### Crystals with the spinel structure, calculated net spin moment per atom, band gap, formation energy and lattice parameter a

We ran LDA calculations in VASP for 9 crystals with the spinel structure. The table shows the resulting net spin moment per atom, band gap, formation energy and lattice parameter a.

\begin{tabular}{lrrrr}
\hline
crystal & net moment per atom (μB) & band gap (eV) & formation energy (eV/atom) & a (Å) \\
\hline
Cr2CuSe4 & 0.723 & 0.00 & -0.36 & 10.111 \\
ZnCr2Se4 & 0.844 & 0.00 & -0.44 & 10.305 \\
CdCu2O4 & 0.237 & 0.00 & -0.83 & 8.487 \\
CoRh2O4 & 0.430 & 0.00 & -1.00 & 8.350 \\
CdNi2O4 & 0.247 & 0.00 & -1.14 & 8.359 \\
ZnNi2O4 & 0.264 & 0.00 & -1.30 & 8.069 \\
GeFe2O4 & 1.143 & 0.00 & -1.49 & 8.289 \\
MgMn2O4 & 0.571 & 0.00 & -2.22 & 8.088 \\
Mg2VO4 & 0.143 & 0.00 & -2.91 & 8.241 \\
\hline
\end{tabular}

The lattice parameter a ranges from 8.069 Å for ZnNi2O4 to 10.305 Å for ZnCr2Se4. The formation energy tends to follow the lattice parameter a. Higher values of one mostly come with higher values of the other. Compare Mg2VO4 (lattice parameter an 8.241 Å, formation energy −2.91 eV/atom) with ZnNi2O4 (lattice parameter an 8.069 Å, formation energy −1.30 eV/atom). Here the crystal with the larger lattice parameter a has the lower formation energy. The lattice parameter a of GeFe2O4 (8.289 Å) is close to that of Mg2VO4 (8.241 Å). The formation energy, however, is −1.49 eV/atom for GeFe2O4 and −2.91 eV/atom for Mg2VO4.